# Overview of the band gaps of crystals of space group P3m1

The following table contains calculated band gaps for 7 crystals of space group P3m1. The calculations were done with SCAN in GPAW 26.7.0. The crystal structures had been relaxed with r2SCAN before these calculations. Note on the mean atomic mass: it follows from the formula and does not depend on the calculations.

| crystal | mean atomic mass (u) | band gap (eV) |
|---|---|---|
| MgTiN2 | 25.05 | 1.9 |
| MgHfN2 | 57.70 | 2.8 |
| AlGaSbAs | 73.35 | 0.0 |
| SiSn | 73.40 | 0.3 |
| Ge4SnC | 70.21 | 0.0 |
| MgZrN2 | 35.89 | 2.6 |
| Nb2Ge3Pb4C3 | 105.71 | 0.0 |

The mean atomic mass and the band gap mostly move in opposite directions in this table: a higher mean atomic mass usually goes with a smaller band gap. For MgHfN2 and MgTiN2, the trend is reversed: MgHfN2 has the higher mean atomic mass of the two (57.70 u and 25.05 u), but the band gap of MgHfN2 (2.8 eV) is larger than that of MgTiN2 (1.9 eV).